### Calculated mean nearest-neighbour distance, density, density of states near the Fermi level and formation energy of crystals of space group Immm

The following table contains calculated mean nearest-neighbour distance, density, density of states near the Fermi level and formation energy for 8 crystals of space group Immm. The calculations used PBEsol as implemented in VASP 6.6.1.

```json
[
  {"crystal": "Li3NiC4", "mean nearest-neighbour distance (Å)": 1.7313, "density (g/cm³)": 2.69, "DOS within 0.2 eV of the Fermi level (states/eV per atom)": 0.13, "formation energy (eV/atom)": 0.1953},
  {"crystal": "Mg3NiC4", "mean nearest-neighbour distance (Å)": 1.8092, "density (g/cm³)": 3.55, "DOS within 0.2 eV of the Fermi level (states/eV per atom)": 0.33, "formation energy (eV/atom)": 0.2325},
  {"crystal": "Zr2MoN3", "mean nearest-neighbour distance (Å)": 2.2165, "density (g/cm³)": 7.96, "DOS within 0.2 eV of the Fermi level (states/eV per atom)": 0.42, "formation energy (eV/atom)": -1.4271},
  {"crystal": "Zr4TiN5", "mean nearest-neighbour distance (Å)": 2.2230, "density (g/cm³)": 7.06, "DOS within 0.2 eV of the Fermi level (states/eV per atom)": 0.35, "formation energy (eV/atom)": -1.9298},
  {"crystal": "Mn3P4", "mean nearest-neighbour distance (Å)": 2.3618, "density (g/cm³)": 5.53, "DOS within 0.2 eV of the Fermi level (states/eV per atom)": 0.59, "formation energy (eV/atom)": -0.0310},
  {"crystal": "Nb2PtSi2", "mean nearest-neighbour distance (Å)": 2.4716, "density (g/cm³)": 9.62, "DOS within 0.2 eV of the Fermi level (states/eV per atom)": 0.35, "formation energy (eV/atom)": -0.7930},
  {"crystal": "PtRu2", "mean nearest-neighbour distance (Å)": 2.6382, "density (g/cm³)": 15.85, "DOS within 0.2 eV of the Fermi level (states/eV per atom)": 0.78, "formation energy (eV/atom)": 0.0047},
  {"crystal": "Ba2Sn3", "mean nearest-neighbour distance (Å)": 3.2510, "density (g/cm³)": 6.06, "DOS within 0.2 eV of the Fermi level (states/eV per atom)": 0.57, "formation energy (eV/atom)": -0.6203}
]
```

The table shows a tendency for the density of states near the Fermi level to rise with the mean nearest-neighbour distance. Contrary to this tendency, the density of states near the Fermi level of Nb2PtSi2 (0.35 states/eV per atom) is lower than that of Zr2MoN3 (0.42 states/eV per atom), even though the mean nearest-neighbour distance of Nb2PtSi2 (2.4716 Å) is larger than that of Zr2MoN3 (2.2165 Å). The mean nearest-neighbour distance is largest for Ba2Sn3, at 3.2510 Å, and smallest for Li3NiC4, at 1.7313 Å.